Below are the Debye temperature, shear modulus and band gap of 12 crystals that contain arsenic. They were calculated, not measured. The method was PBE+D3(BJ), and the program was CP2K 2026.2. The column of mean atomic mass was not calculated. It is derived from each formula.

| crystal | elastic Debye temperature (K) | shear modulus (GPa) | band gap (eV) | mean atomic mass (u) |
|---|---|---|---|---|
| Al4AsP3 (Amm2) | 496.61 | 46.75 | 1.361 | 34.5 |
| AlAs (Pa-3) | 395.38 | 44.02 | 0.395 | 51.0 |
| Al4SbAs3 (Pmm2) | 356.85 | 37.86 | 0.842 | 56.8 |
| Ga3AsP2 (Imm2) | 397.40 | 50.18 | 1.204 | 57.7 |
| AlInAsP (Pmm2) | 330.63 | 35.31 | 1.026 | 61.9 |
| Al3Ga3Sb3AsP2 (P31m) | 327.47 | 36.79 | 0.236 | 66.0 |
| InBAs2 (P-4m2) | 330.53 | 41.67 | 0.000 | 68.9 |
| Al3Ga3Sb3As2P (P31m) | 315.70 | 35.85 | 0.230 | 69.7 |
| In4AsP3 (P-43m) | 273.44 | 29.55 | 0.293 | 78.4 |
| In3As2N (I-4m2) | 246.26 | 26.59 | 0.000 | 84.7 |
| SrAgAs (P6_3/mmc) | 273.40 | 35.43 | 0.000 | 90.1 |
| Sn4As3P (Pm-3m) | 287.64 | 40.06 | 0.000 | 91.3 |

- The Debye temperature and the shear modulus tend to rise together. This holds for most, though not necessarily all, entries.
- Compare AlInAsP with Sn4As3P. AlInAsP has the higher Debye temperature of the two, 330.63 K against 287.64 K. Its shear modulus is still lower, 35.31 GPa against 40.06 GPa. This pair is an exception.
- The mean shear modulus is 33.28 GPa for the 4 crystals that contain indium. For the rest it is 40.87 GPa.
- The highest shear modulus in the table belongs to Ga3AsP2, with 50.18 GPa. The lowest belongs to In3As2N, with 26.59 GPa.

Known property of PBE+D3(BJ): its band gaps are usually smaller than measured ones.